### Density, shear modulus and bulk modulus for a set of crystals that contain nitrogen

This table contains calculated values of density, shear modulus and bulk modulus for 19 crystals that contain nitrogen. All calculations were done in UPET 0.3.1 using PET-OMAD-S.

\begin{tabular}{lrrr}
\hline
crystal & density (g/cm³) & shear modulus (GPa) & bulk modulus (GPa) \\
\hline
RuWN2 (R-3m) & 13.4 & 82.0 & 340 \\
MgZn2Si3N6 (P31m) & 4.2 & 91.2 & 173 \\
YAl2In2N5 (I-4m2) & 5.4 & 51.3 & 149 \\
Nb4C4N (Cm) & 6.9 & 167.7 & 239 \\
Sc5In2N7 (C2/m) & 5.7 & 122.2 & 191 \\
Ge3Sn3N8 (P-6) & 5.8 & 50.8 & 81 \\
Hf3Ti2TaN6 (C2/m) & 11.7 & 148.6 & 280 \\
Ti2VMoN2 (Imm2) & 6.4 & 90.4 & 198 \\
Hf2Ti2VN5 (R-3m) & 9.6 & 149.9 & 263 \\
Nb8C3N3 (C222) & 8.1 & 133.4 & 253 \\
GaInN2 (P-4m2) & 6.6 & 70.2 & 152 \\
AlIn2N3 (P-3m1) & 7.4 & 115.0 & 188 \\
Ga3AsPN (Imm2) & 5.2 & 47.8 & 94 \\
Y2Sc4AlGaN8 (Cmmm) & 5.1 & 125.5 & 190 \\
Y2Sc3In3N8 (Cmm2) & 6.4 & 106.2 & 177 \\
AlWN2 (P3m1) & 9.0 & 93.5 & 252 \\
Pb2HN (R-3m) & 10.4 & 45.0 & 53 \\
HgGeAsN (P3m1) & 7.7 & 29.3 & 70 \\
TiWCN (R3m) & 10.8 & 167.6 & 292 \\
\hline
\end{tabular}

With 340 GPa, RuWN2 has the highest bulk modulus in the table, while Pb2HN has the lowest, 53 GPa. For most crystals in the table, a higher shear modulus corresponds to a higher bulk modulus. One exception is Y2Sc4AlGaN8. Its shear modulus is higher than that of RuWN2 (125.5 GPa against 82.0 GPa), but its bulk modulus, 190 GPa, is lower than that of RuWN2, 340 GPa.